For 12 lead-doped crystals that contain arsenic, the distance to the site's neighbours and change in volume per atom were computed with the unnamed plane-wave code using PBEsol. The values are collected in the table below.

```
crystal,crystal structure,defect,mean distance to neighbours (Å),change in volume (%)
Al2In3SbAs4,Cm,"Pb-doped, cell of 30 atoms",2.77,1.7
AlGaIn2As2P2,Fmm2,"Pb-doped, cell of 32 atoms",2.72,2.8
InAs,zinc blende,"Pb-doped, cell of 32 atoms",2.77,1.4
Zn2Sn2Sb3As,C2,"Pb-doped, cell of 32 atoms",2.86,0.6
Al7GaAs8,P-4m2,"Pb-doped, cell of 32 atoms",2.75,2.6
AlIn5As6,Cm,"Pb-doped, cell of 48 atoms",2.74,0.9
Ga4In2Sb5As,Pm,"Pb-doped, cell of 24 atoms",2.88,1.6
ZnSnAs2,I-42d,"Pb-doped, cell of 32 atoms",2.70,0.7
Al8SbAs7,C2,"Pb-doped, cell of 32 atoms",2.80,2.3
GaInAs2,P3m1,"Pb-doped, cell of 36 atoms",2.77,2.3
Al4Ga2Sb5As,P3m1,"Pb-doped, cell of 48 atoms",2.90,1.5
Al5As3P2,R3m,"Pb-doped, cell of 40 atoms",2.68,1.6
```

In this set, knowing the change in volume per atom of a crystal says little about its distance to the site's neighbours. A mean distance to the site's neighbours of 2.84 Å holds for the 5 crystals that contain antimony, and one of 2.73 Å for all other entries. Of the crystals listed, Pb-doped Al4Ga2Sb5As has the largest distance to the site's neighbours, at 2.90 Å, and Pb-doped Al5As3P2 the smallest, at 2.68 Å.